## Calculated maximum atomic spin moments for crystals of space group P-3m1

This table covers 16 crystals of space group P-3m1. Its columns give the maximum atomic spin moments. The numbers come from PBEsol calculations run in VASP 6.6.1. One column is different from the others. The mean atomic mass comes from the formula, not from the calculations.

```
crystal     max. spin moment of an atom (μB)  mean atomic mass (u)
Nd2SO2                                  2.82                 70.51
Nd2TeO2                                 2.87                 89.62
Cu2AgF3                                 0.15                 48.66
AlCo2                                   1.65                 48.28
KEuAg2As2                               6.39                 92.77
Mn2CdSnO6                               3.44                 43.70
Co2W                                    1.21                100.57
Nd2SeO2                                 2.83                 79.89
Nd2S3                                   2.90                 76.93
GdY2N3                                  6.79                 62.85
K2IrF6                                  0.69                 42.71
Mn3Fe2Pt                                2.69                 78.60
Mn2CoO3                                 4.09                 36.13
Fe8Ni3Cu                                2.46                 57.20
TiVCrN3                                 2.11                 32.14
Mn2ZnHgSb4                              2.64                107.86
```

The maximum atomic spin moment is largest for GdY2N3. Its value is 6.79 μB. The maximum atomic spin moment is smallest for Cu2AgF3. Its value is 0.15 μB. The mean atomic mass and the maximum atomic spin moment do not follow each other in any clear way. Knowing one does not tell you the other in this table. In Nd2SO2 2.82 μB, Nd2SeO2 2.83 μB, Nd2TeO2 2.87 μB, the other elements stay the same. Only one element moves down a group. The maximum atomic spin moment goes up at every step of this series.